# Calculated density, density of states near the Fermi level and volume per atom in crystals that contain hydrogen

Here 6 crystals that contain hydrogen are listed with density, density of states near the Fermi level and volume per atom. These values were calculated in SIESTA 5.4.2 with vdW-DF-cx.

| crystal | structure | density (g/cm³) | DOS within 0.2 eV of the Fermi level (states/eV per atom) | volume per atom (Å³) |
|---|---|---|---|---|
| LiCdH2 | P4/mmm | 4.348 | 0.178 | 11.59 |
| BaGa2H2 | P-3m1 | 5.410 | 0.047 | 17.11 |
| PTe3H | R-3 | 6.087 | 0.482 | 22.63 |
| Pb2PH | P3m1 | 7.860 | 0.277 | 23.58 |
| AsTe3H | R-3 | 6.375 | 0.491 | 23.90 |
| SbTe3H | R-3 | 6.429 | 0.513 | 26.12 |

A larger volume per atom mostly goes with a higher density of states near the Fermi level. This is a tendency, not a strict rule. Compare BaGa2H2 with LiCdH2. The volume per atom of BaGa2H2 is larger: 17.11 Å³ against 11.59 Å³. The density of states near the Fermi level of BaGa2H2 is lower: 0.047 states/eV per atom against 0.178 states/eV per atom. Split the table by whether the crystals contain tellurium. The 3 that do have a mean density of states near the Fermi level of 0.495 states/eV per atom. The others have a mean of 0.167 states/eV per atom. The density of states near the Fermi level rises steadily along PTe3H 0.482 states/eV per atom, AsTe3H 0.491 states/eV per atom, SbTe3H 0.513 states/eV per atom. In this series one element moves down its group. Compare Pb2PH and AsTe3H. Their volume per atom is almost equal: 23.58 Å³ and 23.90 Å³. Their density of states near the Fermi level is not: 0.277 states/eV per atom and 0.491 states/eV per atom.